Density of states near the Fermi level and Fermi velocity calculated for crystals of space group P3m1

The table below gives the density of states near the Fermi level and Fermi velocity for 6 crystals of space group P3m1. All values were obtained from LDA calculations carried out in Elk 10.4.9. The crystal structures used in these calculations had been relaxed beforehand with PBE.

```
crystal,DOS within 0.2 eV of the Fermi level (states/eV per atom),mean Fermi velocity (×10⁵ m/s)
RuMoN2,0.76,2.08
RuWN2,0.60,3.55
CoRhBiAs,0.72,4.37
NiRhBiAs,0.69,5.01
ZrTaCN,0.22,5.32
InAuSb2,0.58,5.96
```

Among the crystals considered, RuMoN2 has the highest density of states near the Fermi level (0.76 states/eV per atom), whereas ZrTaCN has the lowest density of states near the Fermi level (0.22 states/eV per atom). In general, the density of states near the Fermi level decreases as the Fermi velocity increases, so that a higher Fermi velocity mostly goes with a lower density of states near the Fermi level. This trend is not without exceptions. CoRhBiAs has a higher Fermi velocity than RuWN2 (4.37 ×10⁵ m/s against 3.55 ×10⁵ m/s), yet its density of states near the Fermi level is higher (0.72 states/eV per atom against 0.60 states/eV per atom).